Computed band gaps of crystals that contain aluminium

This table lists the band gaps of 10 crystals that contain aluminium, as calculated with mBJ in VASP 6.6.1. Relaxation of the structures had been done with r2SCAN in advance. No calculation is involved in the mean atomic mass, which is taken from the formula.

```
crystal        structure  band gap (eV)  mean atomic mass (u)
AlAgHg2Se4         I-42m           0.95                 106.5
AlGa2Sb3              Cm           0.92                  88.6
YAlIn2N4            Ama2           1.74                  50.2
La2Sc8AlInN12       C2/m           1.58                  39.5
YScAlN3             Amm2           1.30                  33.8
YAlO3           P6_3/mmc           5.73                  32.8
LaSc3Al4O12        Im-3m           2.43                  28.7
Sc3Al2N5            C2/m           1.45                  25.9
Al5B2N7              R3m           4.51                  18.2
LiAlO2          I4_1/amd           7.95                  16.5
```

In most cases, the crystals whose mean atomic mass is higher have a smaller band gap. Compared with YScAlN3, YAlIn2N4 has the higher mean atomic mass (50.2 u against 33.8 u), yet its band gap, at 1.74 eV against 1.30 eV, is larger. A mean band gap of 5.37 eV is found for the 3 crystals that contain oxygen, against 1.78 eV for the others.